Calculations with MS1, carried out in VASP 6.6.1, provide the band gap and effective electron mass of the 9 crystals that contain sulfur listed below.

```
crystal	structure	band gap (eV)	electron mass (mₑ)
Al2TeS2	I4_1md	3.2	0.55
Al3GaTe2S4	Cm	2.4	0.43
AlGa3Te2S4	Cm	2.5	0.45
Sr6Si2SO	C2/m	1.1	0.32
Zr2HfGeS8	C222	0.9	0.58
MgCdS2	P3m1	2.5	0.23
SrAg2S2	P-3m1	1.2	0.20
SiS2	I-42d	3.9	0.56
La2TaNbS8	C2	0.9	0.58
```

From these data, no systematic connection between effective electron mass and band gap can be identified.